Values of degree of spin polarisation near the Fermi level and mean nearest-neighbour distance were computed with r2SCAN in the unnamed plane-wave code for 8 crystals with the Heusler structure. They are listed below.

\begin{tabular}{lrr}
\hline
crystal & degree of spin polarisation (\%) & mean nearest-neighbour distance (Å) \\
\hline
CrCo2Si & 99.98 & 2.4203 \\
VAlCo2 & 98.26 & 2.4767 \\
Al2CoPt & 40.49 & 2.5736 \\
MnRu2Ge & 89.58 & 2.5838 \\
MnInNi2 & 51.88 & 2.6100 \\
FeCo2Pb & 80.75 & 2.6307 \\
MnGaPt2 & 17.59 & 2.6786 \\
MnPd2Ge & 3.13 & 2.6788 \\
\hline
\end{tabular}

- Crystals with a larger mean nearest-neighbour distance mostly have a lower degree of spin polarisation near the Fermi level.
- One exception is FeCo2Pb. Its mean nearest-neighbour distance is larger than that of Al2CoPt (2.6307 Å against 2.5736 Å), but its degree of spin polarisation near the Fermi level, 80.75 %, is higher than that of Al2CoPt, 40.49 %.
- The mean nearest-neighbour distance of Al2CoPt is 2.5736 Å and that of MnRu2Ge is 2.5838 Å, almost equal. Their degrees of spin polarisation near the Fermi level differ clearly, 40.49 % against 89.58 %.